Using the unnamed code with r2SCAN, we calculated the volume per atom, density and band gap of 9 crystals of space group Pmm2 that contain phosphorus. The table summarises these values. We should keep in mind that the mean atomic mass comes from the formula alone, not from the calculations.

```
crystal      volume per atom (Å³)  density (g/cm³)  band gap (eV)  mean atomic mass (u)
TaNb3P4                    15.957             7.59           0.00                    73
In6Sb5P                    33.508             5.49           0.00                   111
SrHgPBr                    30.879             5.37           0.97                   100
Ga6Sb3AsP2                 24.753             5.15           0.49                    77
AlGa3Sb3P                  26.595             4.94           0.44                    79
AlInSbP                    26.958             4.54           0.00                    74
Al2In2As3P                 24.825             4.51           1.40                    67
AlGa3SbAsP2                22.879             4.49           0.87                    62
AlBPN                      11.150             3.08           0.00                    21
```

There is a general tendency for the volume per atom to be larger in crystals whose mean atomic mass is higher. Compare TaNb3P4 with Al2In2As3P. Although the mean atomic mass of TaNb3P4 (73 u) is higher than that of Al2In2As3P (67 u), the volume per atom of TaNb3P4 (15.957 Å³) is smaller than that of Al2In2As3P (24.825 Å³). For the 3 crystals that contain indium, the mean volume per atom comes to 28.430 Å³. The remaining crystals average 22.035 Å³. TaNb3P4 and AlInSbP have nearly the same mean atomic mass (73 u and 74 u), yet their values of volume per atom differ clearly: 15.957 Å³ against 26.958 Å³. The largest volume per atom in the table belongs to In6Sb5P (33.508 Å³). The smallest volume per atom belongs to AlBPN (11.150 Å³). Whether every one of these crystals can be made is not something these calculations can answer. Some exist only as calculated structures.